The table lists the density and mean nearest-neighbour distance of 12 crystals of three elements, calculated with PBEsol in VASP 6.6.1. The mean atomic mass is not a calculated result. It follows from the formula.

| crystal | structure | density (g/cm³) | mean nearest-neighbour distance (Å) | mean atomic mass (u) |
|---|---|---|---|---|
| NbCo2Ru | Pmm2 | 10.37 | 2.576 | 78 |
| SiGe4C | Cm | 4.89 | 2.162 | 55 |
| Hg6SeS5 | P-4m2 | 7.65 | 2.561 | 120 |
| Mg2AsBr | P-6m2 | 3.29 | 2.696 | 51 |
| CuInS2 | Ama2 | 4.85 | 2.323 | 61 |
| ZnIn2O4 | Pnma | 6.61 | 2.002 | 51 |
| ZnCu6Bi | P-6m2 | 9.97 | 2.555 | 82 |
| BiPO4 | I4_1/amd | 6.45 | 1.697 | 51 |
| EuTiO3 | I4/mcm | 7.12 | 2.065 | 50 |
| Ba5CdO6 | Pmmm | 6.42 | 2.616 | 75 |
| Pt4GeTe5 | R-3m | 11.51 | 2.754 | 149 |
| Nb4WMo3 | P4/mmm | 10.72 | 2.766 | 105 |

As a tendency, the mean atomic mass is higher where the mean nearest-neighbour distance is larger. Mg2AsBr and ZnCu6Bi go against it. Although the mean nearest-neighbour distance of Mg2AsBr (2.696 Å) is larger than that of ZnCu6Bi (2.555 Å), its mean atomic mass (51 u) is lower than the 82 u of ZnCu6Bi. The largest mean nearest-neighbour distance belongs to Nb4WMo3, at 2.766 Å, and the smallest mean nearest-neighbour distance to BiPO4, at 1.697 Å. NbCo2Ru and Hg6SeS5 nearly match in mean nearest-neighbour distance (2.576 Å, 2.561 Å). In mean atomic mass they clearly do not (78 u, 120 u).